**Calculated surface energy and net spin moment per atom for films with (110) faces**

Below are 9 films with (110) faces. Their surface energy and net spin moment per atom come from calculations with PBE, run in GPAW.

| crystal | crystal structure | film | surface energy (J/m²) | net moment per atom (μB) |
|---|---|---|---|---|
| MnNi(110) | P4/mmm | 12.3 Å | 1.776 | 2.2 |
| CoCu2(110) | fluorite | 7.8 Å | 1.097 | 0.6 |
| Co2Cu(110) | I4/mmm | 9.0 Å | 2.053 | 1.1 |
| CoNiCu(110) | I4mm | 5.3 Å | 2.083 | 0.8 |
| Cs2TlFeF6(110) | Fm-3m | 6.6 Å | 0.155 | 0.5 |
| MnCoSb(110) | half-Heusler | 6.2 Å | 1.432 | 1.4 |
| FeRh(110) | CsCl type | 6.4 Å | 1.875 | 2.1 |
| MnFeNi2(110) | Pmmm | 8.3 Å | 1.866 | 2.0 |
| BeCo(110) | CsCl type | 9.2 Å | 2.728 | 0.2 |

Of all the crystals here, MnNi(110) has the largest net spin moment per atom, with 2.2 μB. The smallest net spin moment per atom is found for BeCo(110), with 0.2 μB. Knowing the surface energy of a crystal here tells us little about its net spin moment per atom. The two are not clearly related.